Listed here are maximum atomic spin moment and gap between filled and empty levels for 7 point defects in crystals that contain silicon. The values were obtained from calculations with PBEsol in CP2K. The crystal structures had been relaxed beforehand with r2SCAN.

| crystal | crystal structure | defect | max. spin moment of an atom (μB) | gap between filled and empty levels (eV) |
|---|---|---|---|---|
| ZnSiO3 | Imm2 | 5.56% N | 0.751 | 0.605 |
| Si5GeN8 | Cc | Si vacancy (site 4 of 5), cell of 27 atoms | 0.913 | 0.000 |
| SiGeN2O | Cm | Sb-doped, cell of 35 atoms | 0.503 | 0.474 |
| Si2Ge3SnN8 | Pm | C-doped, cell of 28 atoms | 0.809 | 0.399 |
| ZrSiO4 | I4_1/amd | W-doped, cell of 48 atoms | 2.119 | 0.000 |
| SiO2 | P3_221 | Bi-doped, cell of 27 atoms | 0.292 | 0.550 |
| HfSiC2 | R3m | Hf vacancy, cell of 27 atoms | 0.789 | 0.000 |

The mean gap between filled and empty levels is 0.407 eV for the 4 crystals that contain oxygen and 0.133 eV for all others. Crystals with a larger gap between filled and empty levels mostly have a smaller maximum atomic spin moment. An exception is seen for ZnSiO3 with 5.56% N and Sb-doped SiGeN2O: ZnSiO3 with 5.56% N has the larger gap between filled and empty levels of the two (0.605 eV against 0.474 eV), yet its maximum atomic spin moment is larger (0.751 μB against 0.503 μB).